Computed mean nearest-neighbour distances for crystals that contain magnesium

With PBE in VASP, the mean nearest-neighbour distances were calculated for 11 crystals that contain magnesium. The table collects the results. No calculation is needed for the mean atomic mass, which follows from the formula alone.

| crystal | mean nearest-neighbour distance (Å) | mean atomic mass (u) |
|---|---|---|
| MgSO (R3) | 1.872 | 24 |
| MgZn3Ge4O12 (C2) | 1.816 | 35 |
| Mg2CdCu3O6 (Cm) | 1.990 | 37 |
| MgCu3S4 (P4mm) | 2.348 | 43 |
| Mg2Zn4SeS5 (P3m1) | 2.394 | 46 |
| Mg3HgS4 (Cm) | 2.480 | 50 |
| MgZn2Ni (P4/mmm) | 2.609 | 53 |
| MgSnBi2O6 (Cm) | 2.051 | 66 |
| MgAg6O4 (P6_3mc) | 2.187 | 67 |
| MgHgAsBr (P3m1) | 2.595 | 95 |
| MgHg5Se3S3 (P3m1) | 2.605 | 113 |

On the whole, mean atomic mass follows mean nearest-neighbour distance: where the mean nearest-neighbour distance is larger, the mean atomic mass tends to be higher. Against this tendency, Mg2Zn4SeS5 has a larger mean nearest-neighbour distance than MgSnBi2O6 (2.394 Å against 2.051 Å) but a lower mean atomic mass (46 u against 66 u).

In the comparison of Mg3HgS4 with MgAg6O4, the tendency breaks down as well. The mean nearest-neighbour distance is larger for Mg3HgS4 (2.480 Å) than for MgAg6O4 (2.187 Å), but the mean atomic mass of Mg3HgS4, 50 u, is lower than the 67 u found for MgAg6O4. For MgZn2Ni the mean nearest-neighbour distance is 2.609 Å, for MgHgAsBr it is 2.595 Å, almost the same. The mean atomic mass differs clearly, with 53 u for MgZn2Ni and 95 u for MgHgAsBr.